On the longitudinal speed of sound, Fermi velocity and Poisson's ratio of crystals of space group Pmm2

Listed below are the longitudinal speed of sound, Fermi velocity and Poisson's ratio of 8 crystals of space group Pmm2, each of them calculated at the PBEsol level with the unnamed plane-wave code.

| crystal | longitudinal speed of sound (km/s) | mean Fermi velocity (×10⁵ m/s) | Poisson's ratio |
|---|---|---|---|
| Ni2SiGe | 5.8 | 5.89 | 0.337 |
| NbMoN2 | 8.5 | 4.68 | 0.256 |
| AlCuRu2 | 6.0 | 2.83 | 0.343 |
| NiIrSi2 | 5.9 | 5.45 | 0.302 |
| TaMoN2 | 7.2 | 4.53 | 0.264 |
| TiAl3 | 7.6 | 4.37 | 0.235 |
| VMoN2 | 9.3 | 3.97 | 0.230 |
| VWC2 | 7.5 | 2.99 | 0.254 |

The highest longitudinal speed of sound in the table is found for VMoN2, namely 9.3 km/s, and the lowest for Ni2SiGe, namely 5.8 km/s. On the whole, crystals with a higher longitudinal speed of sound tend to have a lower Poisson's ratio, although the tendency is not without exceptions. An exception can be seen in NbMoN2 compared with TiAl3, since NbMoN2 has a higher longitudinal speed of sound (8.5 km/s as opposed to 7.6 km/s) but a higher Poisson's ratio (0.256 as opposed to 0.235). A steady decline in the longitudinal speed of sound is found along VMoN2 9.3 km/s, NbMoN2 8.5 km/s, TaMoN2 7.2 km/s, where one element is exchanged for the next one down its group.